This table holds calculated maximum atomic spin moment, change in volume per atom and gap between filled and empty levels for 6 point defects in crystals that contain oxygen. The method was r2SCAN, and the program was the unnamed code.

| crystal | crystal structure | defect | max. spin moment of an atom (μB) | change in volume (%) | gap between filled and empty levels (eV) |
|---|---|---|---|---|---|
| Zn3CdO4 | P3m1 | N-doped, cell of 48 atoms | 0.37 | −0.04 | 0.0 |
| Al2O3 | Pbcn | Zn-doped, cell of 40 atoms | 0.21 | 1.19 | 0.1 |
| GeO2 | rutile | Co-doped, cell of 24 atoms | 0.77 | −0.87 | 0.5 |
| TaVO5 | P2_1/m | 5% N | 0.51 | 0.25 | 0.6 |
| MgO | wurtzite | 6.25% N | 0.62 | 0.50 | 1.4 |
| SiO2 | C2/c | H-doped, cell of 24 atoms | 0.11 | 2.37 | 1.5 |

A larger change in volume per atom tends to go with a smaller maximum atomic spin moment, with some exceptions. MgO with 6.25% N and N-doped Zn3CdO4 go against this tendency. The change in volume per atom of MgO with 6.25% N is 0.50 % and that of N-doped Zn3CdO4 is −0.04 %, but the maximum atomic spin moment of MgO with 6.25% N, 0.62 μB, is larger than that of N-doped Zn3CdO4, 0.37 μB. Of all entries, Co-doped GeO2 has the largest maximum atomic spin moment (0.77 μB) and H-doped SiO2 the smallest (0.11 μB).